Listed are 11 crystals of space group P3m1 together with their mean nearest-neighbour distance, formation energy and density of states near the Fermi level. The numbers come from calculations with PBEsol, run in VASP 6.6.1. The mean atomic mass column is derived from the formula and is not a computed property.

| crystal | mean nearest-neighbour distance (Å) | formation energy (eV/atom) | DOS within 0.2 eV of the Fermi level (states/eV per atom) | mean atomic mass (u) |
|---|---|---|---|---|
| In2CoNi2 | 2.4570 | 0.0698 | 1.158 | 81.2 |
| Cu2NCl | 1.9851 | 0.2558 | 0.932 | 44.1 |
| CoNiSi | 2.3020 | -0.5386 | 0.721 | 48.6 |
| In2Ni2Cu | 2.4755 | -0.0722 | 0.567 | 82.1 |
| TaVWC3 | 2.1409 | -0.3261 | 0.478 | 75.3 |
| TiRuMo2N4 | 2.1002 | -0.6587 | 0.447 | 49.6 |
| AgAuPd2Ge2 | 2.6080 | -0.1520 | 0.438 | 110.5 |
| InNi2AuSb | 2.5783 | -0.2012 | 0.400 | 110.2 |
| Ru2MoCN2 | 2.0276 | 0.2966 | 0.378 | 56.4 |
| ZnHgSO | 2.1883 | -0.4811 | 0.187 | 78.5 |
| CdSnP2 | 2.5025 | 0.0021 | 0.165 | 73.3 |

The mean nearest-neighbour distance spans a range from 1.9851 Å for Cu2NCl up to 2.6080 Å for AgAuPd2Ge2, which mark the smallest and largest values in the set. By and large, the mean nearest-neighbour distance and the mean atomic mass rise together here: where the mean nearest-neighbour distance is larger, the mean atomic mass is usually higher too. There are exceptions, CoNiSi among them. Its mean nearest-neighbour distance (2.3020 Å) is larger than that of TaVWC3 (2.1409 Å), while its mean atomic mass (48.6 u) is lower than that of TaVWC3 (75.3 u).